Results for crystals of space group R-3m: elastic constant C11 and longitudinal speed of sound

We calculated elastic constant C11 and longitudinal speed of sound for 10 crystals of space group R-3m with PET-OMAD-S in UPET 0.3.1, and the results are collected in the table below.

| crystal | C11 (GPa) | longitudinal speed of sound (km/s) |
|---|---|---|
| K5Br2Cl3 | 28.80 | 3.521 |
| Bi4Se3 | 66.20 | 2.701 |
| In4Se3 | 70.70 | 3.330 |
| InSbS2 | 78.75 | 3.735 |
| BaTiF6 | 92.36 | 4.420 |
| MgZrH6 | 205.62 | 6.815 |
| CuRhO2 | 208.14 | 5.620 |
| NaRhO2 | 270.56 | 5.925 |
| GaB12C2 | 479.10 | 11.744 |
| Nb2V2WC5 | 493.48 | 7.517 |

The longitudinal speed of sound is highest for GaB12C2, at 11.744 km/s, and lowest for Bi4Se3, at 2.701 km/s. Sorting by longitudinal speed of sound mostly sorts by elastic constant C11 as well: crystals with a higher longitudinal speed of sound generally show a higher elastic constant C11. K5Br2Cl3 goes against this: its longitudinal speed of sound is higher than that of Bi4Se3 (3.521 km/s against 2.701 km/s), yet its elastic constant C11 is lower (28.80 GPa against 66.20 GPa).